Calculated shear modulus and elastic constant C33 are given below for 14 crystals of four elements. All values were obtained with PET-OMat-S+D3(BJ) using UPET 0.3.1.

| crystal | structure | shear modulus (GPa) | C33 (GPa) |
|---|---|---|---|
| Ga2Tl2Se3S | P3m1 | 15.0 | 37 |
| MgSn2I3Br3 | P-31m | 10.7 | 40 |
| Bi2TeSeS | R3m | 18.3 | 40 |
| InBi3Te3Se3 | R3m | 12.3 | 43 |
| AlGaCu2Te4 | I-4 | 23.5 | 75 |
| YScB2S6 | R-3 | 28.0 | 81 |
| Ga2CdGeAs4 | I-42m | 30.0 | 83 |
| AlIn3Sb3As | R3m | 21.8 | 88 |
| Ga2In3Sb2As3 | R3m | 24.1 | 100 |
| TaNb2BiO10 | P-4 | 28.5 | 107 |
| LuCuIN | P3m1 | 36.2 | 117 |
| Zn2BeSeS2 | P3m1 | 36.5 | 157 |
| Li2ZrWO6 | R3 | 77.4 | 234 |
| YSc2AlN4 | P4/mmm | 143.0 | 393 |

As a rule, though not always, a higher shear modulus comes with a higher elastic constant C33. YScB2S6 and AlIn3Sb3As run against this trend. The shear modulus of YScB2S6 is higher (28.0 GPa versus 21.8 GPa), while its elastic constant C33 is lower (81 GPa versus 88 GPa). The 3 crystals that contain aluminium have a mean elastic constant C33 of 185 GPa. For the remainder the mean is 94 GPa.

It should be borne in mind that such calculations do not establish whether all of these crystals can be made. Some are only on paper.